A table of band gaps for crystals that contain oxygen

We begin with a table of 17 crystals that contain oxygen and their band gaps. The values come from calculations with r2SCAN, carried out in VASP. These calculations start from structures that had been relaxed with PBE, not with the method used for the values themselves. The column with the mean atomic mass is not calculated. Its values follow from the formula of each crystal.

```
crystal,structure,mean atomic mass (u),band gap (eV)
HfWSi2O8,Pm,46,0.000
CaSnO3,cubic perovskite,41,2.129
NaLiCO3,C2/m,15,4.815
Ti3SnPb2O9,P4/mmm,55,1.618
MgZn3CdO5,R3m,41,0.720
Y2Si2O7,C2/m,31,5.390
Si3SnO8,Cmmm,28,3.833
NbVMo2O10,P4mm,35,0.000
ZrO2,Pca2_1,41,4.332
La2MgWO6,R-3,58,0.279
KTi2BiO6,Amm2,44,2.882
Sr3ZrRuO7,I4mm,47,0.000
BaRu2PbO6,P4/mmm,64,0.000
AlI3O9,P6_3,42,3.735
TlCuO2,P6_3/mmc,75,0.000
Y2ScNbO7,Cm,39,4.630
CrPdO2,R-3m,48,0.000
```

If we compare the mean atomic mass with the band gap, we see a general tendency for a higher mean atomic mass to come with a smaller band gap. KTi2BiO6 and NbVMo2O10 are one example that goes against this tendency. KTi2BiO6 has the higher mean atomic mass (44 u against 35 u), but its band gap is larger: 2.882 eV against 0.000 eV.